For 6 films with (100) faces that contain phosphorus I computed the surface energy and minimum direct gap using PBEsol as implemented in VASP 6.6.1. The values are collected below.

```
crystal        crystal structure    film  surface energy (J/m²)  minimum direct gap (eV)
Ga3As2P(100)              Pmn2_1   4.0 Å                   0.60                     1.77
Al2InP3(100)                Imm2   7.9 Å                   0.86                     1.60
Al3AsP2(100)                Imm2   7.8 Å                   0.91                     1.54
Al2BAsP2(100)               Imm2   9.2 Å                   0.95                     0.99
Ga2In3P5(100)                 C2  18.0 Å                   1.10                     1.12
B3P2N(100)                  Imm2   7.5 Å                   1.35                     1.11
```

I see the minimum direct gap and the surface energy moving in opposite directions in most cases: a crystal with a larger minimum direct gap usually has a lower surface energy. Compare Ga2In3P5(100) with Al2BAsP2(100): the first has the larger minimum direct gap (1.12 eV against 0.99 eV) and still the higher surface energy (1.10 J/m² against 0.95 J/m²).